# Crystals that contain germanium: calculated band gaps

We calculated the band gaps of 10 crystals that contain germanium with G0W0@PBE in VASP. The results are collected in the table below. The crystal structures were relaxed beforehand with a different method, PBEsol. The mean atomic mass follows from the chemical formula alone, so it is not a calculated result.

```
crystal     structure  band gap (eV)  mean atomic mass (u)
V2Co2SiGe       P-4m2           0.86                  53.4
ZrGeO4         P2_1/c           4.55                  38.0
GeSnO4         Pmn2_1           2.63                  42.6
SiGeSn2O8        Cmmm           3.21                  38.8
GeSnS4            I-4           3.21                  53.3
ZrHfGe2O6         R3m           4.81                  51.1
Y2SiGeO7           Cm           6.68                  35.5
ZrGeO4          I-4m2           4.88                  38.0
Si2GeSnO8         P-1           4.69                  31.3
HfSiGePbO8         P2           2.66                  51.2
```

The band gap is largest for Y2SiGeO7, at 6.68 eV, and smallest for V2Co2SiGe, at 0.86 eV. In general, the band gap is smaller where the mean atomic mass is higher, although there are exceptions. The tendency does not hold for GeSnS4 and GeSnO4. For GeSnS4, the mean atomic mass is 53.3 u and the band gap is 3.21 eV. For GeSnO4, they are 42.6 u and 2.63 eV. So GeSnS4 has the higher mean atomic mass but the larger band gap. For V2Co2SiGe and GeSnS4, the mean atomic mass is 53.4 u and 53.3 u, respectively, which is nearly the same. The band gap is 0.86 eV and 3.21 eV, which is clearly different.